Films with (11-20) faces, calculated mean nearest-neighbour distance, electron affinity and band gap

For 10 films with (11-20) faces, mean nearest-neighbour distance, electron affinity and band gap were calculated with r2SCAN using VASP. The results are tabulated below.

| crystal | crystal structure | film | mean nearest-neighbour distance (Å) | electron affinity (eV) | band gap (eV) |
|---|---|---|---|---|---|
| ScAl3N4(11-20) | P3m1 | 6.4 Å | 1.8506 | 2.179 | 3.039 |
| GaInSbP(11-20) | P3m1 | 6.3 Å | 2.4940 | 4.601 | 0.504 |
| ZnCdO2(11-20) | R3m | 3.4 Å | 1.9020 | 3.714 | 1.906 |
| KCrS2(11-20) | R-3m | 5.4 Å | 2.5037 | 3.214 | 0.340 |
| ZnCdSe2(11-20) | R3m | 6.2 Å | 2.4604 | 3.833 | 2.084 |
| ScAlO3(11-20) | R-3 | 7.5 Å | 1.8830 | 2.630 | 3.908 |
| HfSiC2(11-20) | R3m | 6.6 Å | 1.9132 | 2.792 | 1.059 |
| MgGeN2(11-20) | R3m | 9.6 Å | 1.8530 | 3.979 | 1.065 |
| LaLuO3(11-20) | P3m1 | 7.5 Å | 2.1895 | 1.044 | 3.252 |
| CsLuS2(11-20) | R-3m | 5.9 Å | 2.8300 | 1.811 | 2.190 |

The band gap is largest for ScAlO3(11-20), at 3.908 eV, and smallest for KCrS2(11-20), at 0.340 eV. A larger band gap generally goes with a smaller electron affinity in this set. One exception is ZnCdSe2(11-20) compared with HfSiC2(11-20): its band gap is larger (2.084 eV against 1.059 eV), but its electron affinity is larger (3.833 eV against 2.792 eV). The 3 crystals that contain oxygen have a mean band gap of 3.022 eV, the others one of 1.469 eV.